Point defects in crystals that contain selenium: outward shift of the neighbours and maximum shift of a host atom

Here are outward shift of the neighbours and maximum shift of a host atom for 10 point defects in crystals that contain selenium. All values come from Stillinger-Weber calculations run in LAMMPS 22 Jul 2025.

| crystal | crystal structure | defect | mean outward shift of neighbours (Å) | max. shift of a host atom (Å) |
|---|---|---|---|---|
| Zn3Cd4SeS6 | R3m | Cd vacancy (site 1 of 4), cell of 41 atoms | −0.47 | 0.493 |
| ZnSe | R3m | Zn vacancy (site 2 of 4), cell of 31 atoms | −0.36 | 0.394 |
| Zn6Cd2SeS7 | P3m1 | Zn vacancy (site 3 of 6), cell of 47 atoms | −0.33 | 0.355 |
| Zn3CdSe2S2 | P3m1 | Se vacancy (next to 3 Cd and 1 Zn), cell of 31 atoms | −0.19 | 0.286 |
| Zn4TeSe3 | P-43m | Se-on-Te antisite, cell of 32 atoms | −0.13 | 0.128 |
| ZnCdSeS | P3m1 | Cd vacancy (next to 3 S and 1 Se), cell of 31 atoms | −0.02 | 0.028 |
| Zn2Cd4Se3S3 | P3m1 | Cd vacancy (site 4 of 4), cell of 35 atoms | 0.01 | 0.069 |
| Cd4Hg2SeS5 | P3m1 | Cd vacancy (site 4 of 4), cell of 35 atoms | 0.01 | 0.018 |
| Zn5SeS4 | I-4 | Se-on-S antisite, cell of 30 atoms | 0.07 | 0.094 |
| ZnCdSe2 | R3m | Cd-on-Zn antisite, +2% biaxial strain in the (0001) plane, cell of 28 atoms | 0.12 | 0.126 |

The outward shift of the neighbours runs from −0.47 Å for the Cd vacancy in Zn3Cd4SeS6 up to 0.12 Å for the Cd-on-Zn antisite in ZnCdSe2. Outward shift of the neighbours and maximum shift of a host atom tend to move in opposite directions here: where the outward shift of the neighbours is larger, the maximum shift of a host atom is mostly smaller. Not every pair follows it. For the Cd-on-Zn antisite in ZnCdSe2 the outward shift of the neighbours is 0.12 Å and for the Cd vacancy in ZnCdSeS it is −0.02 Å, but the maximum shift of a host atom of the Cd-on-Zn antisite in ZnCdSe2 (0.126 Å) is larger than that of the Cd vacancy in ZnCdSeS (0.028 Å).